## Table of change in volume per atom and density of states near the Fermi level for point defects in crystals that contain tellurium

I calculated the change in volume per atom and density of states near the Fermi level of 8 point defects in crystals that contain tellurium with PBE, using GPAW, and collected the results in the following table.

```
crystal  crystal structure                      defect  change in volume (%)  DOS within 0.4 eV of the Fermi level (states/eV per atom)
MnTe2                 Pa-3                    12.5% Bi                 2.447                                                        0.7
Ni5Te8               P-3m1                     12.5% I                 2.542                                                        0.6
TeS3                 Im-3m   I-doped, cell of 32 atoms                 1.755                                                        0.6
CuTe2                 Pa-3  Ag-doped, cell of 24 atoms                 2.215                                                        0.6
FeTe2                 Pnnm  Sb-doped, cell of 24 atoms                -0.313                                                        0.4
GaTe             NiAs type  Si-doped, cell of 36 atoms                -0.421                                                        0.3
Ga3Te4               Fd-3m  Al-doped, cell of 28 atoms                -0.247                                                        0.3
GaAuTe2               P3m1                    11.1% Zn                -0.805                                                        0.3
```

Of all the crystals in the table, Ni5Te8 with 12.5% I had the largest change in volume per atom (2.542 %), and GaAuTe2 with 11.1% Zn had the smallest change in volume per atom (-0.805 %). Crystals with a higher density of states near the Fermi level tended to have a larger change in volume per atom as well. An exception to this was MnTe2 with 12.5% Bi: its density of states near the Fermi level (0.7 states/eV per atom) was higher than that of Ni5Te8 with 12.5% I (0.6 states/eV per atom), but its change in volume per atom (2.447 %) was smaller than that of Ni5Te8 with 12.5% I (2.542 %).